**Calculated phonon-limited resistivity at 300 K and volume per atom of crystals that contain aluminium**

For 8 crystals that contain aluminium, the phonon-limited resistivity at 300 K and volume per atom were calculated with r2SCAN using the unnamed plane-wave code, and the results are given below.

| crystal | resistivity from phonons at 300 K (μΩ cm) | volume per atom (Å³) |
|---|---|---|
| La2AlSi (Amm2) | 85.56 | 27.655 |
| La3AlO (Pm-3m) | 22.83 | 25.584 |
| TiAlAg2 (P4mm) | 16.59 | 16.546 |
| Al5Rh (I4/mcm) | 43.60 | 16.434 |
| TaAlCuAg (P4mm) | 10.83 | 15.176 |
| Al5Cu (C2/m) | 5.23 | 15.131 |
| Al2RhIr (P4/mmm) | 5.54 | 13.299 |
| AlCo (CsCl type) | 3.47 | 11.252 |

At the upper end of the range of volume per atom lies La2AlSi with 27.655 Å³. At the lower end lies AlCo with 11.252 Å³. A tendency is seen for the phonon-limited resistivity at 300 K to be higher where the volume per atom is larger. An exception to this tendency is La3AlO: its volume per atom is larger than that of Al5Rh (25.584 Å³ against 16.434 Å³), yet its phonon-limited resistivity at 300 K is lower (22.83 μΩ cm against 43.60 μΩ cm).